For 11 films with (010) faces, we calculated the electron affinity and band gap with PBE, using GPAW. The results are collected in the table below.

<table>
<tr><th>crystal</th><th>crystal structure</th><th>film</th><th>electron affinity (eV)</th><th>band gap (eV)</th></tr>
<tr><td>Si5Ge(010)</td><td>Imm2</td><td>11.7 Å, H-capped</td><td>3.617</td><td>1.0</td></tr>
<tr><td>AlAuC2N4(010)</td><td>C2/m</td><td>4.8 Å</td><td>3.193</td><td>2.6</td></tr>
<tr><td>In2O3(010)</td><td>Pbcn</td><td>5.6 Å</td><td>5.668</td><td>0.6</td></tr>
<tr><td>MgZnO2(010)</td><td>Cm</td><td>5.0 Å</td><td>3.517</td><td>2.1</td></tr>
<tr><td>GeO2(010)</td><td>Pbcn</td><td>13.5 Å</td><td>6.433</td><td>1.3</td></tr>
<tr><td>ZnCdO2(010)</td><td>Pmc2_1</td><td>12.1 Å</td><td>5.044</td><td>0.5</td></tr>
<tr><td>SiGe(010)</td><td>Cm</td><td>6.0 Å, H-capped</td><td>3.325</td><td>1.4</td></tr>
<tr><td>AlGa3Bi2As2(010)</td><td>Cm</td><td>8.6 Å</td><td>3.801</td><td>0.8</td></tr>
<tr><td>GeSnO4(010)</td><td>P2_12_12</td><td>7.7 Å</td><td>6.087</td><td>1.3</td></tr>
<tr><td>KYC4(010)</td><td>C2/m</td><td>3.9 Å</td><td>2.827</td><td>3.1</td></tr>
<tr><td>Ag2S(010)</td><td>Cmcm</td><td>3.7 Å</td><td>3.642</td><td>2.1</td></tr>
</table>

As a rule, though not without exceptions, the crystals with the larger band gaps show the smaller electron affinities. An example that departs from the trend is GeO2(010). Its band gap of 1.3 eV lies above the 0.5 eV of ZnCdO2(010), yet its electron affinity is larger: 6.433 eV against 5.044 eV. Of all entries, KYC4(010) shows the largest band gap and ZnCdO2(010) the smallest, at 3.1 eV and 0.5 eV respectively.